Calculated net spin moment per atom and density of states near the Fermi level of films that contain manganese

We calculated the net spin moment per atom and density of states near the Fermi level for 9 films that contain manganese using PW91 in FLEUR, and the results are gathered in the table. Be aware that the structures were not relaxed with the same method. The relaxation was done earlier with PBE.

| crystal | crystal structure | film | net moment per atom (μB) | DOS within 0.2 eV of the Fermi level (states/eV per atom) |
|---|---|---|---|---|
| MnP(001) | – | 9 Å, P at the surface | 0.91 | 0.6 |
| Mn3P2Te(001) | – | 9 Å, Te at the surface | 1.01 | 0.6 |
| MnZnPd2(110) | Pmmm | 9.0 Å | 1.11 | 0.4 |
| MnInNi2(110) | Heusler | 4.3 Å | 1.14 | 0.7 |
| LaMn2Se3(001) | – | 9 Å, Mn at the surface | 1.57 | 0.5 |
| Mn2Fe3Ni5(110) | – | 9 Å, Mn at the surface | 1.88 | 0.8 |
| MnNi(110) | P4/mmm | 6.2 Å | 2.20 | 0.7 |
| Mn2Fe4Ni3(10-10) | – | 10 Å, Mn at the surface | 2.26 | 1.1 |
| Mn3Fe3Pt2(111) | – | 9 Å, Mn at the surface | 2.51 | 1.1 |

- Looking down the table, you will see that a larger net spin moment per atom mostly comes with a higher density of states near the Fermi level, although not in every case.
- There are exceptions, MnP(001) among them. Its density of states near the Fermi level (0.6 states/eV per atom) is higher than that of MnZnPd2(110) (0.4 states/eV per atom), while its net spin moment per atom (0.91 μB) is smaller than that of MnZnPd2(110) (1.11 μB).
- Averaged over the 3 crystals that contain iron, the density of states near the Fermi level is 1.0 states/eV per atom, compared with 0.6 states/eV per atom for the rest.